Calculated formation energy and volume per atom of crystals of space group C2/m

For 11 crystals of space group C2/m, the formation energy and volume per atom were calculated with optB88-vdW. The calculations were run in CP2K, and the results are collected in the table below.

| crystal | formation energy (eV/atom) | volume per atom (Å³) |
|---|---|---|
| Zr3CN2 | −1.7564 | 12.4 |
| TiSn3Te4S4 | −0.5118 | 28.9 |
| ZrSn3S8 | −0.7911 | 23.5 |
| Ti3CN2 | −1.7159 | 9.8 |
| Pt3SnSe8 | −0.3656 | 23.3 |
| Cd3SeS2 | −0.6571 | 22.1 |
| PdGeS3 | −0.4993 | 21.8 |
| Hf3CN2 | −1.8654 | 11.8 |
| NbSnSe4 | −0.5322 | 25.8 |
| ZrHf3Ti2N6 | −2.0694 | 11.1 |
| ZrSn2Se6 | −0.6266 | 27.2 |

The volume per atom and the formation energy tend to increase together. The tendency does not hold for ZrSn3S8 and PdGeS3: ZrSn3S8 has the larger volume per atom, 23.5 Å³ against 21.8 Å³, but a lower formation energy, −0.7911 eV/atom against −0.4993 eV/atom. Among the 4 entries that contain nitrogen, the mean formation energy is −1.8518 eV/atom. Among the other entries, it is −0.5691 eV/atom. The formation energy ranges from −2.0694 eV/atom for ZrHf3Ti2N6 to −0.3656 eV/atom for Pt3SnSe8. In the sequence Ti3CN2 −1.7159 eV/atom, Zr3CN2 −1.7564 eV/atom, Hf3CN2 −1.8654 eV/atom, each replacement down the group lowers the formation energy.